This table covers 8 crystals of space group I-4. The lattice parameter a and band gap shown for each were calculated with PBE+D4, with CP2K as the code.

```
crystal      a (Å)  band gap (eV)
Tl2CdTe4    6.2653            0.0
Ga2CdTe4    6.1129            1.1
In2CdTe4    6.2649            0.8
Li2CdSiSe4  5.8664            2.4
ZnIn2Se4    5.7062            0.9
In4As2PN    5.8192            0.0
Ga4As2PN    5.3506            0.4
Al4As2PN    5.3022            0.9
```

Of all the crystals listed, Tl2CdTe4 has the largest lattice parameter a at 6.2653 Å, while Al4As2PN has the smallest at 5.3022 Å. The lattice parameter a and the band gap appear unrelated in this table, at least in any clear way. The series Al4As2PN 5.3022 Å, Ga4As2PN 5.3506 Å, In4As2PN 5.8192 Å differs in one element only, taken further down the same group each time. The lattice parameter a goes up at each step.